## Calculated mean nearest-neighbour distance, electron affinity and minimum direct gap for films with (001) faces

Using VASP 6.6.1 with PBEsol, we computed the mean nearest-neighbour distance, electron affinity and minimum direct gap of 10 films with (001) faces. The results are listed in the table.

| crystal | crystal structure | film | mean nearest-neighbour distance (Å) | electron affinity (eV) | minimum direct gap (eV) |
|---|---|---|---|---|---|
| KCl(001) | rock salt | 9.3 Å | 3.11 | 1.2 | 4.99 |
| CdCl2(001) | Pnnm | 3.9 Å | 2.51 | 4.4 | 3.44 |
| HfO2(001) | Pbca | 15.1 Å | 2.05 | 3.9 | 3.43 |
| ZrO2(001) | I4_1/amd | 13.3 Å | 2.07 | 2.9 | 3.25 |
| HfSO(001) | P2_13 | 8.4 Å | 2.13 | 3.0 | 2.35 |
| SrS(001) | – | 15 Å, Sr at the surface | 2.96 | 2.3 | 2.30 |
| ScAlN2(001) | I4_1/amd | 6.3 Å | 2.05 | 2.4 | 1.43 |
| PbS(001) | rock salt | 11.7 Å | 2.74 | 3.3 | 1.11 |
| Ag2CO3(001) | P2_1/m | 14.8 Å | 1.57 | 5.4 | 0.87 |
| Ge3Sn2O10(001) | – | 7 Å, Sn at the surface | 1.91 | 5.5 | 0.17 |

KCl(001) had the largest mean nearest-neighbour distance of all the crystals, 3.11 Å, whereas the mean nearest-neighbour distance of Ag2CO3(001) was the smallest, 1.57 Å. When the crystals were compared, those with a larger mean nearest-neighbour distance mostly had a smaller electron affinity.

An exception to this was CdCl2(001): its mean nearest-neighbour distance (2.51 Å) was larger than that of ScAlN2(001) (2.05 Å), but its electron affinity (4.4 eV) was larger than that of ScAlN2(001) (2.4 eV). A second departure from the tendency appeared for PbS(001) against ZrO2(001). The larger mean nearest-neighbour distance belonged to PbS(001) (2.74 Å, compared with 2.07 Å for ZrO2(001)), but the electron affinity we calculated for PbS(001) (3.3 eV) is larger than that for ZrO2(001) (2.9 eV).